The table gives refractive index, static permittivity, formation energy and density for 6 crystals that contain tin, calculated with r2SCAN in the unnamed code.

```
crystal           long-wavelength refractive index  static relative permittivity  formation energy (eV/atom)  density (g/cm³)
GeSn3Se2S6 (P1)                              2.320                           8.7                      -0.415             3.74
Si7SnC8 (Pm)                                 2.638                          10.4                      -0.154             3.89
Mg2GeSnAs3P (P1)                             3.076                          11.8                      -0.390             4.04
SrSnO3 (R-3c)                                1.991                          20.6                      -2.480             6.37
MgSn2Br6 (P-31m)                             2.204                          22.7                      -1.164             4.33
Sr4SnPbO8 (C2/m)                             1.983                          37.6                      -2.431             6.15
```

The highest density is that of SrSnO3, at 6.37 g/cm³, and the lowest is that of GeSn3Se2S6, at 3.74 g/cm³. A higher static permittivity tends to go with a higher density, though not without exceptions. The tendency fails for MgSn2Br6 and SrSnO3: static permittivity 22.7 against 20.6, density 4.33 g/cm³ against 6.37 g/cm³. The crystal with the higher static permittivity, MgSn2Br6, has the lower density.

Not all of these crystals are necessarily possible to make, which these calculations cannot show, and some exist only on paper.